## Shear modulus and volume per atom of crystals that contain nitrogen

The shear modulus and volume per atom given here for 8 crystals that contain nitrogen were obtained by calculation, with SevenNet-0 as the method and SevenNet 0.13.0 as the code.

| crystal | structure | shear modulus (GPa) | volume per atom (Å³) |
|---|---|---|---|
| NbVCN | P3m1 | 103.0 | 10.424 |
| Sc4AlGaN6 | P4/mmm | 129.4 | 10.743 |
| Zr2Hf2NbN5 | C2/m | 95.2 | 11.842 |
| Y2Sc4AlIn3N10 | C2 | 81.6 | 12.349 |
| Zr3Sn3N8 | R-3m | 66.9 | 13.641 |
| Lu2YN3 | Immm | 102.9 | 13.918 |
| ZnIn4SiN6 | Cm | 55.8 | 14.157 |
| Y3InP3N | P4/mmm | 42.1 | 21.256 |

- In general, a higher shear modulus goes along with a smaller volume per atom in these crystals, with some exceptions.
- Not every pair fits the tendency. The shear modulus of Lu2YN3 (102.9 GPa) is higher than that of Y2Sc4AlIn3N10 (81.6 GPa), but the volume per atom of Lu2YN3, 13.918 Å³, is larger than the 12.349 Å³ found for Y2Sc4AlIn3N10.
- Looking at the volume per atom column, Y3InP3N stands at the top with 21.256 Å³, whereas NbVCN, at 10.424 Å³, has the smallest volume per atom of the table.
- Averaged over the 3 crystals that contain indium, the volume per atom is 15.921 Å³. For the rest of the table the mean is 12.114 Å³.